We look at 13 crystals that contain tin. The table gives their mean nearest-neighbour distance, band gap and density of states near the Fermi level. The values were calculated in the unnamed code with r2SCAN.

\begin{tabular}{lrrrr}
\hline
crystal & structure & mean nearest-neighbour distance (Å) & band gap (eV) & DOS within 0.2 eV of the Fermi level (states/eV per atom) \\
\hline
Ni3Sn4 & C2/m & 2.5848 & 0.0 & 0.4 \\
RhSn2 & fluorite & 2.7480 & 0.0 & 0.4 \\
SiGe2Sn3 & P3m1 & 2.6288 & 0.0 & 0.0 \\
PdSn2 & fluorite & 2.8063 & 0.0 & 0.4 \\
SiSn3 & I-42d & 2.8389 & 0.0 & 0.5 \\
NiPd2Sn4 & Cm & 2.6888 & 0.0 & 0.4 \\
Sn3Bi & I-42d & 3.0728 & 0.0 & 0.5 \\
ScPd2Sn & Heusler & 2.8316 & 0.0 & 0.5 \\
GeSn3 & I-42d & 2.8887 & 0.0 & 0.5 \\
Sn2C & antifluorite & 2.7333 & 0.0 & 0.3 \\
CuAuPd4Sn2 & Pmmm & 2.7796 & 0.0 & 0.6 \\
Nb8Sn & I4/mmm & 2.8437 & 0.0 & 1.1 \\
InSn & NiAs type & 3.0821 & 0.0 & 0.5 \\
\hline
\end{tabular}

Sort the crystals by density of states near the Fermi level. The mean nearest-neighbour distance then mostly grows as well. So a higher density of states near the Fermi level tends to mean a larger mean nearest-neighbour distance. The trend has exceptions. One is CuAuPd4Sn2. Its density of states near the Fermi level is 0.6 states/eV per atom, above the 0.5 states/eV per atom of SiSn3. But its mean nearest-neighbour distance, 2.7796 Å, is smaller than the 2.8389 Å of SiSn3. Of all the crystals, InSn has the largest mean nearest-neighbour distance. It is 3.0821 Å. At the other end stands Ni3Sn4, with 2.5848 Å.